A table of films with (100) faces with their density of states near the Fermi level, surface energy and work function

In this exercise we examine 11 films with (100) faces. The table reports their density of states near the Fermi level, surface energy and work function, each calculated with PBEsol as implemented in GPAW.

```
crystal,crystal structure,film,DOS within 0.2 eV of the Fermi level (states/eV per atom),surface energy (J/m²),work function (eV)
TiMo(100),Cmmm,6.3 Å,1.5,2.796,3.72
WMoSi4(100),C2/m,15.7 Å,0.3,2.721,4.50
WP(100),Pnma,5.7 Å,0.5,2.501,5.10
Ti2AlCo4Ag(100),Cmmm,9.1 Å,0.7,2.493,4.59
Ti2Cu(100),I4/mmm,7.2 Å,1.2,2.325,3.58
WGe2(100),I4/mmm,11.6 Å,0.5,2.208,4.84
TiPt(100),Pmma,13.7 Å,1.0,2.070,4.16
ZrHfAs4(100),Pmn2_1,5.5 Å,0.4,1.464,4.60
InCo2Sb(100),P2_1,9.9 Å,1.0,1.349,4.24
CoAg2Sn(100),P4/nmm,8.2 Å,0.9,1.318,4.52
NiPdSi2(100),P2_1,4.5 Å,0.4,0.986,4.89
```

The work function and the density of states near the Fermi level tend to move in opposite directions: where the work function is larger, the density of states near the Fermi level is mostly lower. The tendency does not hold in every case. Compare WP(100) and WMoSi4(100): the former has the larger work function (5.10 eV against 4.50 eV), but its density of states near the Fermi level is higher (0.5 states/eV per atom against 0.3 states/eV per atom). Among these crystals, TiMo(100) has the highest density of states near the Fermi level and WMoSi4(100) the lowest. A comparison of WMoSi4(100) and CoAg2Sn(100) is instructive. Their work functions nearly coincide, at 4.50 eV and 4.52 eV, while their densities of states near the Fermi level are 0.3 states/eV per atom and 0.9 states/eV per atom. If we separate the 4 crystals that contain titanium from the rest, we find a mean density of states near the Fermi level of 1.1 states/eV per atom for them and of 0.6 states/eV per atom for the others.